Below are 16 crystals that contain tin with their band gap, volume per atom, effective hole mass and density, as calculated using GPAW 26.7.0 with PBE+D3(BJ).

| crystal | structure | band gap (eV) | volume per atom (Å³) | hole mass (mₑ) | density (g/cm³) |
|---|---|---|---|---|---|
| CaSnO2 | P4mm | 1.4 | 17.094 | 1.00 | 4.6 |
| ZnSnS3 | R-3 | 1.2 | 20.919 | 0.96 | 4.4 |
| SiSn3S8 | P-3m1 | 0.9 | 21.256 | 1.07 | 4.2 |
| ZrSnS4 | P3m1 | 0.9 | 22.254 | 0.81 | 4.2 |
| Sn3Se2S4 | P3m1 | 0.8 | 23.416 | 0.68 | 5.1 |
| ZrHfSnS6 | P3m1 | 0.8 | 21.912 | 0.70 | 4.9 |
| ZrSnS4 | P-3m1 | 0.7 | 22.013 | 0.67 | 4.3 |
| Sn5Se2S8 | P3m1 | 0.7 | 23.020 | 0.57 | 4.8 |
| Sn4Se5S3 | Pm | 0.5 | 24.378 | 0.73 | 5.5 |
| ZrSn4Se2S8 | P3m1 | 0.5 | 22.877 | 0.58 | 4.7 |
| ZrSn3S8 | P-3m1 | 0.5 | 22.348 | 0.45 | 4.4 |
| ZrSn2Se2S4 | P3m1 | 0.5 | 23.064 | 0.36 | 4.9 |
| GeSnS4 | P3m1 | 0.5 | 20.903 | 0.94 | 4.2 |
| Sn3Se5S | Cm | 0.5 | 24.985 | 0.58 | 5.8 |
| PtSn2SeS5 | P3m1 | 0.4 | 21.166 | 1.10 | 5.9 |
| Hf2SnSe4S2 | Cm | 0.3 | 24.103 | 0.50 | 6.6 |

Crystals with a larger volume per atom mostly have a smaller effective hole mass, though not in every case. Compare Sn4Se5S3 with ZrSn3S8. The volume per atom of Sn4Se5S3 is larger (24.378 Å³ against 22.348 Å³), yet its effective hole mass (0.73 mₑ) is larger than that of ZrSn3S8 (0.45 mₑ). With a volume per atom of 22.254 Å³ for ZrSnS4 (P3m1) and 22.348 Å³ for ZrSn3S8, the two are close in volume per atom. Their effective hole masses, 0.81 mₑ and 0.45 mₑ, are not. Averaged over the 6 crystals that contain zirconium, the effective hole mass is 0.59 mₑ, against 0.81 mₑ for the rest.

As a caveat, a calculation of this type cannot confirm that all of these crystals can be made. Some are known only on paper.